Crystals of space group Cm that contain tin: density of states near the Fermi level and density

Calculated quantities: density of states near the Fermi level and density. Set: 10 crystals of space group Cm that contain tin. Method: r2SCAN. Program: VASP 6.6.1.

```
crystal     DOS within 0.2 eV of the Fermi level (states/eV per atom)  density (g/cm³)
Si3Ge4Sn3                                                        0.03             4.84
Si2GeSnC2                                                        0.05             4.95
SiGe2Sn3                                                         0.03             5.21
SnGeSiC                                                          0.26             5.25
Ge2Sn3                                                           0.40             5.52
Zn3Sn2Se4S                                                       0.07             5.80
Sn7C                                                             0.24             5.90
Si3Sn2Pb3                                                        0.21             6.31
Co3SiSn3                                                         0.53             8.01
Ni3AgSn2Sb                                                       0.43             8.83
```

On the whole, density of states near the Fermi level follows density. Entries with a higher density mostly show a higher density of states near the Fermi level. Si3Sn2Pb3 and Ge2Sn3 deviate from this tendency. Si3Sn2Pb3 has the higher density of the two (6.31 g/cm³ against 5.52 g/cm³), yet its density of states near the Fermi level is lower than that of Ge2Sn3 (0.21 states/eV per atom against 0.40 states/eV per atom).

For the subset of 5 crystals that contain germanium, the average density is 5.15 g/cm³. The complementary subset averages 6.97 g/cm³. SiGe2Sn3 and SnGeSiC have nearly the same density (5.21 g/cm³ and 5.25 g/cm³) but clearly different densities of states near the Fermi level (0.03 states/eV per atom and 0.26 states/eV per atom). The largest value of density is found for Ni3AgSn2Sb, the smallest for Si3Ge4Sn3. The two values are 8.83 g/cm³ and 4.84 g/cm³.